The table below lists the volume per atom and maximum atomic spin moment of 9 crystals of space group I4/mmm. All values were calculated with PBE in GPAW. Volumes calculated with PBE tend to be a little larger than measured ones, which makes the densities a little too low.

| crystal | volume per atom (Å³) | max. spin moment of an atom (μB) |
|---|---|---|
| Mn2NiPt | 13.9 | 3.61 |
| AlGa2Fe9 | 12.1 | 2.42 |
| Mn | 11.5 | 1.84 |
| CrH2 | 5.9 | 1.46 |
| CaCo2As2 | 16.6 | 0.65 |
| CeAl2Ga2 | 20.0 | 0.60 |
| CaCo2P2 | 14.3 | 0.58 |
| SrCo2As2 | 18.4 | 0.50 |
| BaCo2As2 | 20.0 | 0.49 |

Of the crystals in the table, Mn2NiPt has the largest maximum atomic spin moment, at 3.61 μB, and BaCo2As2 has the smallest, at 0.49 μB. In most cases, a larger volume per atom goes together with a smaller maximum atomic spin moment. Compare Mn2NiPt and CrH2: the volume per atom is larger for Mn2NiPt (13.9 Å³ as opposed to 5.9 Å³), yet the maximum atomic spin moment of Mn2NiPt is larger, at 3.61 μB against 1.46 μB.